The table below lists the maximum shift of a host atom and defect formation energy of 6 point defects in crystals that contain ruthenium. All values were calculated with r2SCAN using VASP.

| crystal | crystal structure | defect | max. shift of a host atom (Å) | defect formation energy (eV) |
|---|---|---|---|---|
| RuAs2 | Pnnm | N interstitial, cell of 25 atoms | 0.26 | 3.080 |
| IrRuO4 | P-42_1m | O vacancy (next to 1 Ir and 2 Ru), cell of 23 atoms | 0.11 | 4.038 |
| TaRuSb | half-Heusler | Ta interstitial, cell of 25 atoms | 0.09 | 2.992 |
| Al2Ru | I4/mmm | Ru vacancy, cell of 26 atoms | 0.07 | 3.237 |
| MgRuSn4 | I4/mcm | Ru vacancy, cell of 23 atoms | 0.05 | 2.486 |
| TiAlRu2 | P4/mmm | Al-on-Ti antisite, cell of 32 atoms | 0.04 | 0.162 |

The maximum shift of a host atom tends to be larger where the defect formation energy is higher. Comparison of the O vacancy in IrRuO4 with the N interstitial in RuAs2 shows a departure from this pattern. The defect formation energy of the O vacancy in IrRuO4 is higher (4.038 eV compared with 3.080 eV), whereas its maximum shift of a host atom is smaller (0.11 Å compared with 0.26 Å). The largest maximum shift of a host atom in the table is found for the N interstitial in RuAs2 (0.26 Å), and the smallest maximum shift of a host atom for the Al-on-Ti antisite in TiAlRu2 (0.04 Å). All defects are taken to be neutral. Their energies are given for atoms exchanged with the pure elements.